## Crystals of space group P-62m and their densities of states near the Fermi level

Below are 12 crystals of space group P-62m. Their densities of states near the Fermi level were calculated with PBEsol. The program was FLEUR. Structure relaxation was done separately, with r2SCAN. Unlike the other values, the mean atomic mass is fixed by the formula.

```
crystal  mean atomic mass (u)  DOS within 0.2 eV of the Fermi level (states/eV per atom)
TaC                      96.5                                                       0.67
AlCu5                    57.5                                                       0.29
ZrTiSi                   55.7                                                       0.67
HfTiSi                   84.8                                                       0.53
Ta2NbN3                  82.8                                                       0.13
NiRu2                    86.9                                                       1.16
TiTaSi                   85.6                                                       0.82
Sn                      118.7                                                       0.59
PtRu2                   132.4                                                       1.21
Pt5Mo                   178.6                                                       1.21
ZrPdSi                   75.2                                                       0.44
Al2Ir                    82.1                                                       0.24
```

Crystals with a higher density of states near the Fermi level mostly have a higher mean atomic mass as well. Compare ZrTiSi with Ta2NbN3. ZrTiSi has a density of states near the Fermi level of 0.67 states/eV per atom, Ta2NbN3 one of 0.13 states/eV per atom. Still, ZrTiSi has a lower mean atomic mass, with 55.7 u against 82.8 u. TiTaSi and Sn also depart from the tendency: TiTaSi has the higher density of states near the Fermi level (0.82 states/eV per atom against 0.59 states/eV per atom), yet its mean atomic mass is lower (85.6 u against 118.7 u).